### Calculated density and mean nearest-neighbour distance of crystals that contain hafnium

This table holds calculated density and mean nearest-neighbour distance for 9 crystals that contain hafnium. I ran the calculations in CP2K 2026.2 at the PBE level. I did not calculate the mean atomic mass. It follows directly from the formula of each crystal.

| crystal | density (g/cm³) | mean nearest-neighbour distance (Å) | mean atomic mass (u) |
|---|---|---|---|
| HfSi2N4 (Cc) | 6.39 | 1.767 | 41.5 |
| YHfC4 (Pmmm) | 8.44 | 1.893 | 52.6 |
| LaHfTaO6 (P312) | 7.60 | 2.055 | 66.0 |
| Zr2HfTiPb4O12 (Amm2) | 8.23 | 2.082 | 71.5 |
| Hf3TiN2 (Amm2) | 11.50 | 2.173 | 101.9 |
| Sr4ZrHfSn2O12 (I4/m) | 6.18 | 2.199 | 52.5 |
| BaSr2Hf3O9 (P-3m1) | 7.68 | 2.239 | 66.1 |
| YHfCoNi (Pmc2_1) | 8.96 | 2.596 | 96.3 |
| ScHfCu2 (Pm) | 8.37 | 2.663 | 87.6 |

The density of Hf3TiN2, 11.50 g/cm³, is the highest in the table, and that of Sr4ZrHfSn2O12, 6.18 g/cm³, is the lowest. As a rule, the density and the mean atomic mass rise together in this table, though not in every case. The tendency does not hold for YHfC4 and Zr2HfTiPb4O12. The density of YHfC4 is higher (8.44 g/cm³ against 8.23 g/cm³), but its mean atomic mass (52.6 u) is lower than that of Zr2HfTiPb4O12 (71.5 u). In density, YHfC4 and ScHfCu2 are almost equal, at 8.44 g/cm³ and 8.37 g/cm³. In mean atomic mass they are not, at 52.6 u and 87.6 u.